The table below gives the mean nearest-neighbour distance and band gap of 6 crystals that contain magnesium, calculated with TPSS in VASP.

<table>
<tr><th>crystal</th><th>structure</th><th>mean nearest-neighbour distance (Å)</th><th>band gap (eV)</th></tr>
<tr><td>MgHfO3</td><td>R3c</td><td>2.041</td><td>5.3</td></tr>
<tr><td>Mg2GeO4</td><td>spinel</td><td>1.875</td><td>3.3</td></tr>
<tr><td>CsMgF3</td><td>cubic perovskite</td><td>2.280</td><td>7.1</td></tr>
<tr><td>MgSe</td><td>P6_3mc</td><td>2.589</td><td>2.8</td></tr>
<tr><td>MgAg3</td><td>Cu3Au type</td><td>2.912</td><td>0.0</td></tr>
<tr><td>MgSiAs2</td><td>I-42d</td><td>2.438</td><td>1.2</td></tr>
</table>

In most cases, a crystal whose mean nearest-neighbour distance is larger has a smaller band gap. One exception is CsMgF3. Its mean nearest-neighbour distance of 2.280 Å is larger than the 1.875 Å of Mg2GeO4, but its band gap, 7.1 eV, is larger than that of Mg2GeO4, 3.3 eV.